Below are calculated values of the density and lattice parameter a for 11 crystals of space group Pm-3m, obtained with MS-B86bl in VASP 6.6.1. Do not count the mean atomic mass among the results. You can work it out from the formula.

```
crystal   mean atomic mass (u)  density (g/cm³)  a (Å)
Ta3MoC4                  85.86             13.1   4.43
TaMo3C4                  64.61             10.2   4.38
GaIn3As4                 89.23              6.7   5.62
La3YN4                   70.21              6.6   5.22
Pd3PtSi8                 61.59              6.4   5.77
Ga3InAs4                 77.96              6.4   5.46
LaY3N4                   57.71              6.0   5.02
Pd3RuSi8                 53.75              5.7   5.71
CoPd3Si8                 50.24              5.6   5.64
NiPd3Si8                 50.22              5.5   5.68
TiPd3Si8                 49.32              5.0   5.83
```

The density and the lattice parameter a tend to move in opposite directions in this table. A crystal with a higher density will most often have a smaller lattice parameter a. A few may break the pattern. The trend does not hold for every pair. Compare GaIn3As4 with LaY3N4. The density of GaIn3As4 is 6.7 g/cm³, that of LaY3N4 is 6.0 g/cm³. But the lattice parameter a of GaIn3As4 is larger, at 5.62 Å against 5.02 Å.